Mean nearest-neighbour distance and density of crystals of space group Imm2

We consider 9 crystals of space group Imm2. Their mean nearest-neighbour distance and density were calculated at the PBEsol level with GPAW 26.7.0 and are listed in the table. The mean atomic mass in the table is not a result of the calculations but follows directly from the formula.

| crystal | mean atomic mass (u) | mean nearest-neighbour distance (Å) | density (g/cm³) |
|---|---|---|---|
| In2AsP | 83.88 | 2.7353 | 6.513 |
| GeSb2Te2Se2 | 104.18 | 2.7160 | 6.099 |
| W4Si3Ge5 | 98.56 | 2.6321 | 11.395 |
| Ga3In2As5 | 81.34 | 2.4927 | 5.413 |
| SiGeSn | 73.14 | 2.4779 | 4.810 |
| Na3LiZn2S4 | 33.49 | 2.4664 | 2.864 |
| Si2Ge3Pb | 80.21 | 2.4484 | 5.507 |
| Ni8SiGe3 | 59.63 | 2.3418 | 8.796 |
| Si2Ge3C | 47.68 | 2.2066 | 4.460 |

As a rule, though not without exceptions, the crystals with the higher mean atomic masses also show the higher densities. Compared with Ni8SiGe3, Ga3In2As5 has a higher mean atomic mass (81.34 u versus 59.63 u) but a density that is lower (5.413 g/cm³ versus 8.796 g/cm³), contrary to the general tendency.

That Ga3In2As5 is less dense than Ni8SiGe3 with heavier atoms is a consequence of the room its atoms take up. With volumes per atom of 24.95 Å³ and 11.26 Å³, respectively, the ratio of mass to volume per atom, which is the density, comes out lower for Ga3In2As5. The values of the density span a range between Na3LiZn2S4, at 2.864 g/cm³, and W4Si3Ge5, at 11.395 g/cm³.